**Table of Debye temperature, mean nearest-neighbour distance, density and bulk modulus for crystals that contain gallium**

Listed below are 9 crystals that contain gallium with their Debye temperature, mean nearest-neighbour distance, density and bulk modulus, as obtained from vdW-DF-cx calculations in SIESTA 5.4.2.

| crystal | elastic Debye temperature (K) | mean nearest-neighbour distance (Å) | density (g/cm³) | bulk modulus (GPa) |
|---|---|---|---|---|
| Sc2GaInS6 (R3) | 329 | 2.489 | 3.74 | 83.6 |
| Sc2AlGaN4 (P4/mmm) | 859 | 2.145 | 4.86 | 207.1 |
| VGa (P4/mmm) | 400 | 2.638 | 7.27 | 157.8 |
| GaN (wurtzite) | 614 | 1.962 | 5.96 | 185.5 |
| GaAgTe2 (P-4m2) | 183 | 2.698 | 5.86 | 57.8 |
| ScGa3 (Cu3Au type) | 338 | 2.889 | 6.19 | 81.5 |
| NaGa2TlTe4 (I422) | 188 | 2.873 | 6.25 | 34.2 |
| Sc2GaInSe6 (R3) | 240 | 2.626 | 5.16 | 68.5 |
| GaAlN2 (P3m1) | 721 | 1.919 | 4.65 | 188.9 |

GaAgTe2 has the lowest Debye temperature in the table, at 183 K. The highest Debye temperature, 859 K, is found for Sc2AlGaN4. Crystals with a higher bulk modulus tend to have a higher Debye temperature. An exception is Sc2GaInS6: its bulk modulus is higher than that of ScGa3 (83.6 GPa against 81.5 GPa), but its Debye temperature is lower (329 K against 338 K). Splitting the table into the 3 crystals that contain nitrogen and the rest gives a mean Debye temperature of 731 K for the first group and 280 K for the second.

Not all of the crystals listed are necessarily obtainable, and calculations of this kind cannot decide this. Some exist only on paper.